### Calculated band gaps of crystals that contain caesium

In this section I turn to 11 crystals that contain caesium. Their band gaps, as listed below, come from calculations with PBEsol that I carried out in Quantum ESPRESSO 7.5. The crystal structures used here had previously been relaxed with PBE. The mean atomic mass is derived from the formula of each crystal and not from the calculations.

| crystal | mean atomic mass (u) | band gap (eV) |
|---|---|---|
| Cs4PBr (R-3m) | 107.09 | 0.00 |
| CsInCl3 (P6_3/mmc) | 70.82 | 0.00 |
| CsScCl3 (P6_3/mmc) | 56.84 | 0.00 |
| CsFeTe2 (C2/c) | 110.99 | 0.31 |
| Cs2AgSbCl6 (Fm-3m) | 70.81 | 1.28 |
| CsSnPbI5 (Fmmm) | 136.66 | 1.70 |
| CsH (CsCl type) | 66.96 | 2.40 |
| CsRbLi4I6 (C2/m) | 83.96 | 3.47 |
| CsLi2I3 (Immm) | 87.92 | 3.53 |
| CsCaBrCl2 (P4/mmm) | 64.76 | 4.75 |
| Cs2LiYCl6 (Fm-3m) | 57.44 | 4.85 |

The mean atomic mass gives little indication of the band gap here. The two do not appear to be related in any clear way.